Calculations were carried out with VASP 6.6.1 at the PBE+D3(BJ) level for 14 sheets that contain nitrogen. The electron affinity and ionisation energy obtained are listed below.

| crystal | form | electron affinity (eV) | ionisation energy (eV) |
|---|---|---|---|
| HfTiN2Cl2 | 2 layers | 5.22 | 6.33 |
| AgNO2 | 5 layers | 5.54 | 6.49 |
| CuC2S2N2 | 2 layers | 5.81 | 5.85 |
| ZrNCl | 3 layers | 4.75 | 6.55 |
| Zr2TiSnN4Cl4 | single layer | 5.21 | 6.59 |
| NbAlBr2N2 | 2 layers | 4.43 | 5.46 |
| TiBrN | single layer | 5.62 | 6.23 |
| Sn2BrN | 2 layers | 4.90 | 5.28 |
| BiAsN2F2 | single layer | 3.72 | 6.05 |
| ZrBrN | parallel, Br over N | 4.61 | 6.17 |
| ZrHfN2Cl2 | 3 layers | 4.59 | 6.55 |
| MgSe3N | single layer | 5.33 | 5.43 |
| ZrHf3N4Cl4 | single layer | 4.42 | 6.66 |
| ZrTiN2Cl2 | 2 layers | 5.47 | 6.61 |

Of all entries, CuC2S2N2 has the largest electron affinity and BiAsN2F2 the smallest, with 5.81 eV and 3.72 eV respectively. For the crystals listed, the electron affinity does not follow the ionisation energy in any evident way. The ionisation energy of ZrHf3N4Cl4, 6.66 eV, is close to that of ZrTiN2Cl2, 6.61 eV. The electron affinity, however, is 4.42 eV for ZrHf3N4Cl4 and 5.47 eV for ZrTiN2Cl2.